## Results for crystals that contain titanium: Poisson's ratio, elastic constant C44, minimum optical phonon frequency and elastic constant C13

Using UPET 0.3.1 with PET-OMAD-S, we computed Poisson's ratio, elastic constant C44, minimum optical phonon frequency and elastic constant C13 for 15 crystals that contain titanium. The values follow.

\begin{tabular}{lrrrrr}
\hline
crystal & structure & Poisson's ratio & C44 (GPa) & min. optical phonon at Γ (cm⁻¹) & C13 (GPa) \\
\hline
Ti3Al3C5 & P6\_3/mmc & 0.21 & 165.15 & 73.1 & 92 \\
TiAl & P4/mmm & 0.26 & 109.61 & 267.6 & 84 \\
TiTaNb2C4 & I-4m2 & 0.26 & 118.94 & 141.4 & 121 \\
TiTaN2 & P-6 & 0.26 & 164.54 & 167.2 & 140 \\
Ti3V2N5 & R-3m & 0.27 & 194.20 & 133.5 & 202 \\
TiAl6W & P4/mmm & 0.28 & 91.04 & 128.3 & 57 \\
TiMoN & I-4m2 & 0.29 & 89.35 & 183.5 & 166 \\
TiMo2N & P4/nmm & 0.31 & 98.17 & 105.0 & 186 \\
Ti2MoN3 & P-3m1 & 0.31 & 157.53 & 130.9 & 239 \\
TiAlN & I-4m2 & 0.33 & 84.52 & 220.9 & 139 \\
Ti2PtW & P4/mmm & 0.34 & 71.49 & 120.3 & 160 \\
TiNbSiC & R3m & 0.34 & 41.20 & 160.0 & 121 \\
Ti2TaNbRu4 & P4/mmm & 0.36 & 83.74 & 123.1 & 191 \\
TiCu & R-3m & 0.38 & 47.42 & 110.1 & 86 \\
TiAlPt2 & P4mm & 0.38 & 64.94 & 79.9 & 126 \\
\hline
\end{tabular}

Mean Poisson's ratio: 0.27 for the 3 crystals that contain carbon, 0.31 for the others. Crystals whose elastic constant C44 is higher tend to have a lower Poisson's ratio. This does not hold for Ti2MoN3 and TiAl6W. Although Ti2MoN3 has the higher elastic constant C44 (157.53 GPa against 91.04 GPa), its Poisson's ratio of 0.31 is higher than the 0.28 of TiAl6W.